Table of calculated effective hole mass and band gap: crystals of three elements

The effective hole mass and band gap of 7 crystals of three elements are listed in the table below. All values were calculated with PBE+D2 in Quantum ESPRESSO. The geometries used here had been obtained beforehand by relaxation with PBE+D3(BJ).

\begin{tabular}{lrr}
\hline
crystal & hole mass (mₑ) & band gap (eV) \\
\hline
MgSn3O4 (Pmm2) & 0.656 & 0.433 \\
In4Se3S (P3m1) & 0.140 & 0.383 \\
GaInSe2 (R3m) & 0.121 & 0.328 \\
In2SeS (P-3m1) & 0.184 & 0.551 \\
Ga4Se3S (P3m1) & 0.261 & 0.928 \\
SiAsCl (Ima2) & 1.557 & 1.034 \\
Al4Se3S (P3m1) & 0.462 & 1.242 \\
\hline
\end{tabular}

The largest effective hole mass in the table is found for SiAsCl (1.557 mₑ), and the smallest effective hole mass for GaInSe2 (0.121 mₑ). A broad positive relation between band gap and effective hole mass is seen: the crystals with a larger band gap mostly show a larger effective hole mass. Counter to the trend, Ga4Se3S shows an effective hole mass of 0.261 mₑ, which is smaller than the 0.656 mₑ found for MgSn3O4, even though Ga4Se3S has the larger band gap (0.928 eV against 0.433 eV). The 3 crystals that contain indium have a mean effective hole mass of 0.148 mₑ, compared with 0.734 mₑ for the remaining crystals. A steady decline in the effective hole mass is observed when a single element is replaced by its heavier group homologues (Al4Se3S 0.462 mₑ, Ga4Se3S 0.261 mₑ, In4Se3S 0.140 mₑ).